A look at density of states near the Fermi level and work function in films with (101) faces

The table below lists the density of states near the Fermi level and work function of 13 films with (101) faces, all calculated with PBEsol in the unnamed plane-wave code.

| crystal | crystal structure | film | DOS within 0.2 eV of the Fermi level (states/eV per atom) | work function (eV) |
|---|---|---|---|---|
| PdPt(101) | P4/mmm | 13.5 Å | 1.93 | 5.60 |
| Th2Al(101) | – | 9 Å, Al at the surface | 1.21 | 3.35 |
| Nb2Ni(101) | I4/mcm | 11.4 Å | 1.15 | 4.22 |
| CoIrMo2(101) | – | 8 Å, Ir at the surface | 1.03 | 5.32 |
| Nb8Ru(101) | I4/mmm | 9.2 Å | 1.02 | 3.77 |
| Sc3AlCu2(101) | P4/mmm | 12.3 Å | 0.89 | 3.63 |
| Zr2Nb3Rh5(101) | – | 11 Å, Zr at the surface | 0.85 | 4.09 |
| V2AlFe3(101) | – | 11 Å, Fe at the surface | 0.74 | 3.89 |
| Al5Co4Ru(101) | P4/mmm | 11.2 Å | 0.63 | 4.18 |
| TaMoN(101) | P4/nmm | 8.6 Å | 0.57 | 4.62 |
| VO2(101) | rutile | 7.2 Å | 0.32 | 4.83 |
| NiRuSi3Ge(101) | – | 13 Å, Ge at the surface | 0.30 | 4.53 |
| AgAu(101) | P4/mmm | 14.1 Å | 0.26 | 4.92 |

PdPt(101) tops the list for work function with 5.60 eV, while Th2Al(101) comes last with 3.35 eV. No clear pattern links work function and density of states near the Fermi level among these crystals. For work function, the 4 crystals that contain aluminium average 3.76 eV, against 4.66 eV for the others.